**Band gaps of crystals that contain tellurium**

The values in the table are computed ones: the band gaps of 9 crystals that contain tellurium, from PBE+D3(BJ) runs in Quantum ESPRESSO 7.5. We did not relax the structures with the same method. They had been relaxed with PBEsol before these calculations. Unlike the other columns, the mean atomic mass needs no calculation. It follows from the formula.

```
crystal        structure  mean atomic mass (u)  band gap (eV)
K12TeSeC2           P2/m                    44            0.0
Zn3CdTe3Se          Pmm2                    96            1.0
CdTe            wurtzite                   120            0.8
ZnCdTe2             P3m1                   108            0.9
HgTe            wurtzite                   164            0.0
AsTe3H               R-3                    92            0.0
Cd4TeSeS2             Cm                    90            0.5
LaSbTe            P4/nmm                   129            0.0
RbNaTe      half-Heusler                    79            2.0
```

We looked for a trend between the band gap and the mean atomic mass here and found none worth stating.

As a rule, PBE+D3(BJ) underestimates band gaps compared with measurement.